Crystals of space group P4/mmm: calculated density and net spin moment per atom

The following table gives calculated density and net spin moment per atom for 10 crystals of space group P4/mmm. The calculations used PBEsol and were carried out in VASP 6.6.1.

```json
[
  {"crystal": "YSc2TiO6", "density (g/cm³)": 4.322, "net moment per atom (μB)": 0.10},
  {"crystal": "MnGeS2", "density (g/cm³)": 4.601, "net moment per atom (μB)": 0.00},
  {"crystal": "Y2TiAlO6", "density (g/cm³)": 5.427, "net moment per atom (μB)": 0.05},
  {"crystal": "NaLaMn2O6", "density (g/cm³)": 5.732, "net moment per atom (μB)": 0.60},
  {"crystal": "Ba2SrRu3O9", "density (g/cm³)": 7.202, "net moment per atom (μB)": 0.27},
  {"crystal": "Ti3Ag5", "density (g/cm³)": 8.581, "net moment per atom (μB)": 0.20},
  {"crystal": "GdIn5Rh", "density (g/cm³)": 8.837, "net moment per atom (μB)": 0.98},
  {"crystal": "CeSm", "density (g/cm³)": 8.888, "net moment per atom (μB)": 3.15},
  {"crystal": "Fe3Pt", "density (g/cm³)": 12.173, "net moment per atom (μB)": 2.14},
  {"crystal": "Hf3CrN4", "density (g/cm³)": 12.330, "net moment per atom (μB)": 0.33}
]
```

In most rows, a larger net spin moment per atom is paired with a higher density. Treat this as a tendency, not a rule. A counterexample: NaLaMn2O6 (net spin moment per atom 0.60 μB, density 5.732 g/cm³) and Ti3Ag5 (net spin moment per atom 0.20 μB, density 8.581 g/cm³). The net spin moment per atom of NaLaMn2O6 is larger, yet its density is lower. For the 4 crystals that contain oxygen, the mean density comes to 5.671 g/cm³. For all others it comes to 9.235 g/cm³. The highest density in the table belongs to Hf3CrN4, and the lowest density belongs to YSc2TiO6.